# Density of states near the Fermi level, maximum atomic spin moment and degree of spin polarisation near the Fermi level of crystals of three elements

This table brings together 11 crystals of three elements and their density of states near the Fermi level, maximum atomic spin moment and degree of spin polarisation near the Fermi level. The numbers come from AM05 calculations run in VASP. The structures used here come from an earlier relaxation with PBE. The mean atomic mass is fixed by the formula, so it is not a calculated result like the rest.

| crystal | structure | DOS within 0.2 eV of the Fermi level (states/eV per atom) | max. spin moment of an atom (μB) | mean atomic mass (u) | degree of spin polarisation (%) |
|---|---|---|---|---|---|
| V6GaSi | Pm-3 | 1.6 | 0.16 | 50 | 10.0 |
| MnFe4Ni2 | R-3m | 1.6 | 2.56 | 57 | 29.4 |
| Fe4Ni2Pt | R-3m | 1.2 | 2.81 | 77 | 74.8 |
| MnCoO2 | I4_1/amd | 1.1 | 3.98 | 36 | 44.2 |
| ScFeGe | P-62m | 1.1 | 1.93 | 58 | 52.8 |
| NbVC2 | P-6m2 | 0.9 | 0.39 | 42 | 0.1 |
| MgTiCu2 | P4/mmm | 0.8 | 0.29 | 50 | 13.4 |
| Mn2ZnPd | P4/mmm | 0.7 | 3.60 | 70 | 42.9 |
| SrRuO3 | Imma | 0.5 | 1.27 | 47 | 28.1 |
| Al2CoPt | P4/mmm | 0.4 | 0.73 | 77 | 8.0 |
| TiIn3N4 | Pm-3m | 0.3 | 0.75 | 56 | 73.3 |

If you sort the crystals by maximum atomic spin moment, the degree of spin polarisation near the Fermi level generally climbs along with it, if not at every single step. Not every crystal fits, though. MnFe4Ni2 has a larger maximum atomic spin moment than TiIn3N4 (2.56 μB against 0.75 μB), yet a lower degree of spin polarisation near the Fermi level (29.4 % against 73.3 %). The mean maximum atomic spin moment is 3.38 μB among the 3 crystals that contain manganese, compared with 1.04 μB among the rest.